What follows are the calculated density and volume per atom of 10 crystals that contain silicon. The method was PBE, and the program was the unnamed code. Unlike the other columns, the mean atomic mass is not a calculated value. It is read off the formula.

```json
[
  {"crystal": "W3Si", "structure": "I4/mmm", "density (g/cm³)": 15.66, "volume per atom (Å³)": 15.36, "mean atomic mass (u)": 144.90},
  {"crystal": "WSi2", "structure": "P6_222", "density (g/cm³)": 9.76, "volume per atom (Å³)": 13.62, "mean atomic mass (u)": 80.00},
  {"crystal": "RhSi", "structure": "P2_13", "density (g/cm³)": 8.28, "volume per atom (Å³)": 13.13, "mean atomic mass (u)": 65.50},
  {"crystal": "HfSi2B4", "structure": "Pmmm", "density (g/cm³)": 5.99, "volume per atom (Å³)": 11.01, "mean atomic mass (u)": 39.70},
  {"crystal": "Zr2CuSi2", "structure": "P4/mmm", "density (g/cm³)": 4.93, "volume per atom (Å³)": 20.34, "mean atomic mass (u)": 60.43},
  {"crystal": "TiMoSi6", "structure": "P4/mmm", "density (g/cm³)": 4.58, "volume per atom (Å³)": 14.15, "mean atomic mass (u)": 39.04},
  {"crystal": "LuBeSi4", "structure": "F-43m", "density (g/cm³)": 3.71, "volume per atom (Å³)": 22.09, "mean atomic mass (u)": 49.39},
  {"crystal": "SiO2", "structure": "Immm", "density (g/cm³)": 2.89, "volume per atom (Å³)": 11.51, "mean atomic mass (u)": 20.03},
  {"crystal": "Si3Cl", "structure": "Cu3Au type", "density (g/cm³)": 2.84, "volume per atom (Å³)": 17.49, "mean atomic mass (u)": 29.93},
  {"crystal": "Mg3Si", "structure": "Pmm2", "density (g/cm³)": 2.09, "volume per atom (Å³)": 20.05, "mean atomic mass (u)": 25.25}
]
```

Look down the table, and a pattern appears. A higher density generally goes with a higher mean atomic mass. Compare HfSi2B4 with Zr2CuSi2. The density is 5.99 g/cm³ for HfSi2B4 and 4.93 g/cm³ for Zr2CuSi2. The mean atomic mass is 39.70 u for HfSi2B4 and 60.43 u for Zr2CuSi2. So HfSi2B4 has the higher density but the lower mean atomic mass.

Zr2CuSi2 has the heavier atoms of the pair. It still ends up less dense than HfSi2B4. Its atoms are spread out more, at 20.34 Å³ each compared with 11.01 Å³. The extra room more than cancels the extra mass. The density is highest for W3Si (15.66 g/cm³) and lowest for Mg3Si (2.09 g/cm³). Measured volumes are usually a little smaller than those from PBE. So densities from PBE run slightly low.